We calculated the minimum direct gaps of 20 crystals that contain selenium. The method was HSE06, and the program was VASP. The results are in the table. The crystal structures had been relaxed with r2SCAN+D3(BJ) before these calculations. The mean atomic mass came from the formula alone, not from the calculations.

| crystal | mean atomic mass (u) | minimum direct gap (eV) |
|---|---|---|
| Sb4Te5Se (Cm) | 120 | 0.4 |
| BiSbTe2Se (C2/m) | 133 | 0.4 |
| HfPt3Te4Se4 (P3m1) | 133 | 0.7 |
| In2TeSe (P6_3mc) | 109 | 0.9 |
| Ga2TeSe (P-6m2) | 87 | 0.9 |
| Sb2TeSeS (R3m) | 96 | 1.0 |
| ZnSnTeSe (P-6m2) | 98 | 1.0 |
| ZrPtSe4 (P2/m) | 100 | 1.1 |
| ZrSnSe2S2 (Pm) | 72 | 1.2 |
| WSeS (P-6m2) | 98 | 1.3 |
| HfPt3Se5S3 (Pm) | 105 | 1.4 |
| SnSeS (Pm) | 77 | 1.5 |
| In2SeS (Pm) | 85 | 1.5 |
| ZrSeS (P-3m1) | 67 | 1.5 |
| WMoSeS3 (P3m1) | 76 | 1.5 |
| Mo4Te3SeS4 (Pm) | 81 | 1.5 |
| Sb4Se3S3 (Pm) | 82 | 1.5 |
| ZrSnSe4 (P-3m1) | 88 | 1.7 |
| HfSeS (P-3m1) | 97 | 1.8 |
| Zr2HfSe3S3 (P3m1) | 77 | 2.0 |

A similar mean atomic mass did not mean a similar minimum direct gap. Sb2TeSeS and HfSeS had mean atomic mass values of 96 u and 97 u, but minimum direct gap values of 1.0 eV and 1.8 eV. A higher mean atomic mass generally went with a smaller minimum direct gap. This was a tendency, not a strict rule. HfSeS went against this. Its mean atomic mass was higher than that of ZrSnSe2S2 (97 u against 72 u). Yet its minimum direct gap was larger: 1.8 eV against 1.2 eV. HfPt3Se5S3 and Ga2TeSe also broke the trend. The mean atomic mass of HfPt3Se5S3 was 105 u, and that of Ga2TeSe was 87 u. So HfPt3Se5S3 had the higher mean atomic mass. Even so, its minimum direct gap of 1.4 eV was larger than the 0.9 eV of Ga2TeSe. The 8 crystals that contain tellurium had a mean minimum direct gap of 0.8 eV. The others averaged 1.5 eV.